Each row holds one of 14 crystals with the Heusler structure. The columns give the longitudinal speed of sound and net spin moment per atom, calculated with PBEsol in VASP 6.6.1.

| crystal | longitudinal speed of sound (km/s) | net moment per atom (μB) |
|---|---|---|
| CrAlFe2 | 7.413 | 0.24 |
| Mn2FeCo | 6.630 | 1.74 |
| Ti2FeCo | 6.525 | 0.22 |
| AlCo2Ru | 6.239 | 1.01 |
| AlFe2Sn | 6.209 | 0.08 |
| TiCo2Sn | 5.827 | 0.50 |
| FeRu2Sn | 5.719 | 1.02 |
| Zn2RhRu | 5.343 | 0.21 |
| HfVMn2 | 5.330 | 0.11 |
| HfVFe2 | 5.095 | 0.23 |
| FeOs2Sn | 4.901 | 0.97 |
| TaFe2W | 4.832 | 0.67 |
| TmInAg2 | 3.226 | 0.35 |
| TmInAu2 | 2.977 | 0.35 |

The largest value of the longitudinal speed of sound is 7.413 km/s, for CrAlFe2. The smallest is 2.977 km/s, for TmInAu2. These data show no clear dependence of the net spin moment per atom on the longitudinal speed of sound.

The longitudinal speed of sound is almost equal for AlCo2Ru (6.239 km/s) and AlFe2Sn (6.209 km/s). The net spin moment per atom is 1.01 μB for AlCo2Ru and 0.08 μB for AlFe2Sn. Among the crystals, 3 contain aluminium. Their mean longitudinal speed of sound is 6.620 km/s, against 5.128 km/s for the rest.